Computed density and lattice parameter a: crystals of space group I4mm that contain oxygen

Each row of the table below is one of 11 crystals of space group I4mm that contain oxygen. The columns give the density and lattice parameter a, which we calculated with SevenNet-0+D3(BJ) in SevenNet.

```
crystal    density (g/cm³)  a (Å)
Ca4SbAsO               3.8  4.581
TiWO5                  4.2  5.181
MgSnO2                 4.3  3.837
WSiO5                  4.6  4.968
HfWO5                  5.4  5.339
SrLaScO4               5.5  4.030
BaSrTi2O6              5.5  5.591
BaLaScO4               6.0  4.082
CdSnO2                 6.1  3.881
BaTi2PbO6              6.8  5.572
LaScPbO4               7.3  3.945
```

- We looked for a trend between the density and the lattice parameter a and did not find one in this table.
- The largest lattice parameter a in the table belonged to BaSrTi2O6, with 5.591 Å, and the smallest to MgSnO2, with 3.837 Å.
- With a density of 5.4 g/cm³, HfWO5 was almost level with SrLaScO4 at 5.5 g/cm³. The lattice parameter a, however, was 5.339 Å for HfWO5 and 4.030 Å for SrLaScO4.
- The mean lattice parameter a was 5.448 Å for the 3 crystals that contain titanium and 4.333 Å for all the others.

It is worth keeping in mind that these calculations said nothing about whether every crystal here can be made. Some are known only on paper.